Below are work function, mean nearest-neighbour distance and density of states near the Fermi level for 13 films that contain molybdenum. The values were computed with PBEsol, using VASP.

```
crystal          crystal structure                     film  work function (eV)  mean nearest-neighbour distance (Å)  DOS within 0.2 eV of the Fermi level (states/eV per atom)
Mo2N(11-20)                   R-3m                    5.8 Å                 4.1                                 2.00                                                       0.70
Ti2Mo2CN(100)                I-4m2                    8.4 Å                 4.0                                 2.01                                                       0.74
WMoC(11-20)                   P3m1                    6.1 Å                 4.3                                 2.06                                                       0.81
MoN(11-20)                P6_3/mmc                    7.1 Å                 4.3                                 2.09                                                       0.60
CrMoSi2(001)                  P2_1                    4.7 Å                 4.2                                 2.33                                                       0.85
CoMo2(101)                  I4/mcm                    9.2 Å                 4.6                                 2.42                                                       1.24
CoNi2Mo3(110)                    –  11 Å, Co at the surface                 4.5                                 2.51                                                       0.91
AgMo(010)                   P2_1/m                   12.3 Å                 4.6                                 2.54                                                       0.71
FeMo2(11-20)             CdI2 type                   10.9 Å                 4.7                                 2.58                                                       0.85
Nb2Mo3Si10(100)                  –   8 Å, Nb at the surface                 4.7                                 2.58                                                       0.57
Ni2PtMo3(110)                    –  11 Å, Pt at the surface                 4.8                                 2.59                                                       1.05
Ti2TaMo3(010)                 Cmmm                    9.2 Å                 4.7                                 2.67                                                       1.06
Pt2Mo(001)                       –  12 Å, Pt at the surface                 5.6                                 2.70                                                       0.83
```

Crystals with a larger mean nearest-neighbour distance mostly have a larger work function as well. One exception: CrMoSi2(001), with mean nearest-neighbour distance 2.33 Å, has a work function of 4.2 eV, while WMoC(11-20), with mean nearest-neighbour distance 2.06 Å, has 4.3 eV. So CrMoSi2(001) has the larger mean nearest-neighbour distance but its work function is smaller. Pt2Mo(001) has the largest mean nearest-neighbour distance in the table (2.70 Å), Mo2N(11-20) the smallest (2.00 Å).